Survey of band gaps in crystals of four elements

Using VASP with G0W0@PBE, we computed the band gaps for a set of 12 crystals of four elements, listed in the table that follows. All calculations start from structures relaxed earlier with PBE. The column with the mean atomic mass needs no calculation, since it follows from the chemical formula.

```
crystal            mean atomic mass (u)  band gap (eV)
K2PH4N (Pm)                        15.9           4.10
VBi2AsO8 (I-4)                     56.0           3.86
AlGaSbAs (P3m1)                    73.3           0.77
ScAlBi2O6 (P-6m2)                  58.6           1.98
NaTi2BiO6 (P4mm)                   42.4           4.16
Al3GaAs2P2 (Pm)                    45.3           2.08
SrMgTeSe (R3m)                     79.6           2.82
Na2AlGaO4 (P-3m1)                  25.8           2.51
ScGaInN3 (P3m1)                    45.3           2.16
Li2TaPO6 (P4/m)                    32.2           3.55
Al2GaBN4 (P3m1)                    23.8           4.71
Si2CSO (Cc)                        23.2           3.96
```

- The band gap spans from 0.77 eV for AlGaSbAs up to 4.71 eV for Al2GaBN4.
- On the whole, the mean atomic mass and the band gap run against each other: where the mean atomic mass is higher, the band gap tends to be smaller.
- Not every crystal fits, though. VBi2AsO8 has a mean atomic mass of 56.0 u against 25.8 u for Na2AlGaO4, but its band gap, at 3.86 eV, is larger than the 2.51 eV of Na2AlGaO4.
- SrMgTeSe does not follow the tendency either. Its mean atomic mass of 79.6 u is higher than the 45.3 u of Al3GaAs2P2, while its band gap of 2.82 eV is larger than that of Al3GaAs2P2, which is 2.08 eV.